This table holds calculated values of mean nearest-neighbour distance and elastic constant C12 for 8 crystals of the CsCl type. The calculations used LDA and were run in the unnamed plane-wave code. The mean atomic mass listed here is derived from the formula rather than calculated.

| crystal | mean atomic mass (u) | mean nearest-neighbour distance (Å) | C12 (GPa) |
|---|---|---|---|
| MnPt | 125.0 | 2.6333 | 242.2 |
| YRh | 95.9 | 2.9013 | 110.3 |
| FePd | 81.1 | 2.5667 | 242.0 |
| MnPd | 80.7 | 2.6228 | 182.5 |
| MnMo | 75.4 | 2.5393 | 272.4 |
| ScRh | 73.9 | 2.7308 | 131.0 |
| FeCo | 57.4 | 2.3941 | 212.1 |
| MnFe | 55.4 | 2.3741 | 249.0 |

The mean nearest-neighbour distance and the elastic constant C12 tend to move in opposite directions. Where the mean nearest-neighbour distance is larger, the elastic constant C12 is mostly lower. Compare MnPt and FeCo: the mean nearest-neighbour distance is 2.6333 Å for MnPt and 2.3941 Å for FeCo, while the elastic constant C12 is 242.2 GPa and 212.1 GPa. Against the tendency, the elastic constant C12 of MnPt is higher. Crystals that contain manganese (4 in the table) reach a mean elastic constant C12 of 236.5 GPa, compared with 173.8 GPa for the rest.